### Formation energy and volume per atom of crystals of space group I4mm

The formation energy and volume per atom of 10 crystals of space group I4mm were calculated with PBEsol in VASP and are listed below. The mean atomic mass follows directly from the formula and was not calculated.

| crystal | formation energy (eV/atom) | mean atomic mass (u) | volume per atom (Å³) |
|---|---|---|---|
| In2Ni3Ag | 0.0283 | 86 | 15.492 |
| AlAgPtRu2 | -0.0223 | 106 | 14.325 |
| SrMg2AlIn | -0.2184 | 56 | 26.207 |
| Ti3W2MoSi3 | -0.2925 | 77 | 14.670 |
| Ba4Pd8Sb4P3N | -0.5986 | 100 | 22.071 |
| LaYCuS4 | -1.5385 | 60 | 19.703 |
| Hf2Ti2MoN5 | -1.6278 | 62 | 10.344 |
| CaMnCdO4 | -1.9379 | 39 | 11.280 |
| GdMnInO4 | -2.0861 | 56 | 12.406 |
| HfTiN2O | -2.1797 | 54 | 15.481 |

Crystals with a higher formation energy mostly have a higher mean atomic mass as well. SrMg2AlIn and Hf2Ti2MoN5 go against this. SrMg2AlIn has the higher formation energy (-0.2184 eV/atom against -1.6278 eV/atom), yet its mean atomic mass is lower: 56 u against 62 u. The formation energy is highest for In2Ni3Ag (0.0283 eV/atom) and lowest for HfTiN2O (-2.1797 eV/atom). Average formation energy of the 3 crystals that contain oxygen: -2.0679 eV/atom. Of the others: -0.6100 eV/atom.